The table lists the formation energy and mean nearest-neighbour distance of 15 crystals of space group P3m1, calculated with MACE-MPA-0 in MACE.

```
crystal    formation energy (eV/atom)  mean nearest-neighbour distance (Å)
NbCdSb2                         0.303                               2.7895
AlIn5Pt3                       −0.526                               2.7279
InCuPd                         −0.217                               2.6621
CoPtMo2                         0.074                               2.6246
Si2Ge3Sn7                       0.092                               2.6118
Zn6TeSe4S                      −0.676                               2.4722
Cu2TeSe                        −0.090                               2.4602
PdPtSi                         −0.629                               2.4513
CoNiWSi6                       −0.212                               2.3277
HfTaNb4N6                      −1.139                               2.2328
ZrTaNb2N4                      −1.255                               2.2187
AlInCu2O4                      −1.407                               1.9828
W3MoB8                         −0.382                               1.9419
LuScAl2O6                      −3.275                               1.9129
AlB5N6                         −1.029                               1.5637
```

Of all entries, NbCdSb2 has the largest mean nearest-neighbour distance (2.7895 Å) and AlB5N6 the smallest (1.5637 Å). A larger mean nearest-neighbour distance tends to go with a higher formation energy. Exceptions exist. For AlIn5Pt3, the mean nearest-neighbour distance is 2.7279 Å and the formation energy −0.526 eV/atom, for Cu2TeSe they are 2.4602 Å and −0.090 eV/atom, so the mean nearest-neighbour distance of AlIn5Pt3 is larger while its formation energy is lower. Similar mean nearest-neighbour distance does not mean similar formation energy: W3MoB8 and LuScAl2O6 have 1.9419 Å and 1.9129 Å, but −0.382 eV/atom and −3.275 eV/atom.

These results say nothing about whether every crystal listed can be made. Some of them exist only on paper.